# Films that contain oxygen and their calculated electron affinity and band gap

Calculations with TASK, carried out in VASP, provide the electron affinity and band gap of the 11 films that contain oxygen listed in the table below. Prior to these calculations, the crystal structures were relaxed with HSE06.

```
crystal        crystal structure    film  electron affinity (eV)  band gap (eV)
NbAlO4(010)             P2_12_12   7.4 Å                   3.171           3.39
MgNiO3(0001)                 R-3   9.0 Å                   5.998           1.68
ZrGeO4(101)               I4_1/a   4.4 Å                   2.521           4.70
SnO2(101)                 rutile   8.0 Å                   5.389           1.93
ScVO4(001)                I4_1/a  13.2 Å                   4.931           3.24
ScTaO4(110)                 P2/c   3.7 Å                   2.183           4.93
TiO2(101)               I4_1/amd  14.0 Å                   4.429           3.32
ZnMoO4(001)                 P2/c   9.7 Å                   4.156           3.97
Sr2SnO4(110)                Cmce  13.0 Å                   1.204           4.06
MoO2(311)               fluorite   8.9 Å                   3.714           0.79
MgGeO3(10-11)                R-3  12.3 Å                   1.597           4.46
```

Of the crystals in the table, ScTaO4(110) has the largest band gap (4.93 eV) and MoO2(311) the smallest (0.79 eV). The band gap and the electron affinity tend to move in opposite directions: crystals with a larger band gap mostly show a smaller electron affinity.

The tendency does not hold for ScVO4(001) and MoO2(311). The band gap is 3.24 eV for ScVO4(001) and 0.79 eV for MoO2(311), but the electron affinity of ScVO4(001), 4.931 eV, is larger than the 3.714 eV of MoO2(311). A further exception is found for ZrGeO4(101) and Sr2SnO4(110). Although ZrGeO4(101) has the larger band gap (4.70 eV against 4.06 eV), its electron affinity of 2.521 eV is larger than that of Sr2SnO4(110), which is 1.204 eV.